## Calculated volume per atom and electronic permittivity for crystals of space group R3c

The table lists volume per atom and electronic permittivity for 9 crystals of space group R3c, calculated with PBEsol in VASP.

| crystal | volume per atom (Å³) | electronic relative permittivity |
|---|---|---|
| TiZnO3 | 10.22 | 6.190 |
| CdTiO3 | 11.24 | 6.468 |
| NaTaO3 | 11.89 | 5.274 |
| AgNbO3 | 12.00 | 7.254 |
| ScInO3 | 12.20 | 4.800 |
| AlInS3 | 19.25 | 8.310 |
| Ag3PS3 | 20.01 | 8.956 |
| Au3PS3 | 20.35 | 10.507 |
| Ag3AsS3 | 20.45 | 9.714 |

As a rule, though not without exceptions, the electronic permittivity is higher for crystals whose volume per atom is larger. A departure from this pattern is seen for ScInO3 and CdTiO3. Their volumes per atom are 12.20 Å³ and 11.24 Å³, so ScInO3 has the larger volume per atom, but the electronic permittivities are 4.800 and 6.468, so the electronic permittivity of ScInO3 is lower.

Among these crystals, Au3PS3 has the highest electronic permittivity, 10.507, and ScInO3 has the lowest, 4.800. Separating the table into crystals that contain sulfur and those that do not gives mean electronic permittivities of 9.372 for the 4 in the first group and 5.997 for the rest. AgNbO3 and ScInO3 have nearly the same volume per atom (12.00 Å³ and 12.20 Å³), yet their electronic permittivities differ clearly: 7.254 and 4.800.